Below are 13 crystals that contain boron with their Young's modulus, bulk modulus and minimum direct gap, all calculated with LDA using VASP.

| crystal | structure | Young's modulus (GPa) | bulk modulus (GPa) | minimum direct gap (eV) |
|---|---|---|---|---|
| Al3BSb4 | P-4m2 | 86.80 | 64.36 | 0.2 |
| GaB2SbAs2 | P3m1 | 177.95 | 101.72 | 0.2 |
| B2PN | P-4m2 | 510.52 | 241.63 | 0.4 |
| B3SbAsP | Imm2 | 279.49 | 140.22 | 0.5 |
| B6Sb5As | P3m1 | 218.51 | 114.86 | 0.8 |
| GaBP2 | R3m | 203.42 | 116.87 | 1.3 |
| LiBS2 | P3m1 | 60.19 | 68.18 | 1.3 |
| AlB3As2P2 | R3m | 230.02 | 129.31 | 1.4 |
| AlBP2 | R3m | 181.56 | 111.66 | 1.6 |
| BP | R-3m | 372.40 | 172.55 | 2.4 |
| BP | wurtzite | 382.53 | 175.20 | 2.7 |
| TaNbB2O8 | I-4m2 | 424.32 | 302.26 | 3.1 |
| KLi2BN2 | I4/mmm | 82.58 | 66.78 | 3.9 |

The Young's modulus ranges from 60.19 GPa for LiBS2 to 510.52 GPa for B2PN. Crystals with a higher Young's modulus mostly have a higher bulk modulus. Al3BSb4 breaks this tendency: its Young's modulus is higher than that of LiBS2 (86.80 GPa against 60.19 GPa), yet its bulk modulus is lower (64.36 GPa against 68.18 GPa).